Crystals of space group Pmn2_1 that contain lead, with band gaps

Listed: band gaps of 9 crystals of space group Pmn2_1 that contain lead, computed with PBEsol in GPAW. Prior to these calculations, all structures had been relaxed with PBE. The mean atomic mass is given by the chemical formula alone and was not calculated. Band gaps calculated with PBEsol are usually smaller than measured ones.

| crystal | mean atomic mass (u) | band gap (eV) |
|---|---|---|
| PbSO4 | 50.54 | 3.9 |
| SnPbCl4 | 77.95 | 3.1 |
| GePbCl4 | 70.27 | 2.7 |
| CdPbS2 | 95.93 | 1.4 |
| CdPbSe2 | 119.39 | 0.9 |
| CdPbTe2 | 143.70 | 0.5 |
| Hf2SiPb | 148.07 | 0.0 |
| Zr2SiPb | 104.43 | 0.0 |
| Ta2SiPb | 149.30 | 0.0 |

Where the band gap is larger, the mean atomic mass is usually lower. Against this trend, the mean atomic mass of CdPbTe2 (143.70 u) is higher than that of Zr2SiPb (104.43 u), even though the band gap of CdPbTe2 (0.5 eV) is larger than that of Zr2SiPb (0.0 eV).

A mean band gap of 0.0 eV is found for the 3 crystals that contain silicon, against 2.1 eV for the rest. Down one group of the periodic table, with all else fixed, the band gap decreases steadily: CdPbS2 1.4 eV, CdPbSe2 0.9 eV, CdPbTe2 0.5 eV.